# Films with (10-10) faces compared by density of states near the Fermi level and maximum atomic spin moment

The following table collects calculated density of states near the Fermi level and maximum atomic spin moment for 10 films with (10-10) faces. We obtain them with r2SCAN in the unnamed code. A relaxation with PBEsol precedes these calculations and supplies the structures.

```
crystal	crystal structure	film	DOS within 0.2 eV of the Fermi level (states/eV per atom)	max. spin moment of an atom (μB)
NiCu(10-10)	R-3m	5.7 Å	0.82	0.75
NiPd(10-10)	R-3m	6.1 Å	0.77	1.06
Cr2GaC(10-10)	P6_3/mmc	4.9 Å	0.69	1.73
Co(10-10)	hcp	12.8 Å	0.79	2.02
CdCoO2(10-10)	R-3m	5.3 Å	0.20	2.49
FeSn(10-10)	P6/mmm	12.0 Å	0.62	2.60
HfFeGe(10-10)	P-62m	11.2 Å	0.57	2.65
FeNi(10-10)	R-3m	5.7 Å	0.89	3.07
HfMnGe(10-10)	P-62m	5.7 Å	0.71	3.40
MnFe2(10-10)	P-3m1	6.8 Å	0.83	3.61
```

Of all entries, FeNi(10-10) has the highest density of states near the Fermi level, at 0.89 states/eV per atom, and CdCoO2(10-10) the lowest density of states near the Fermi level, at 0.20 states/eV per atom. Knowing the maximum atomic spin moment of a crystal in this table tells us little about its density of states near the Fermi level.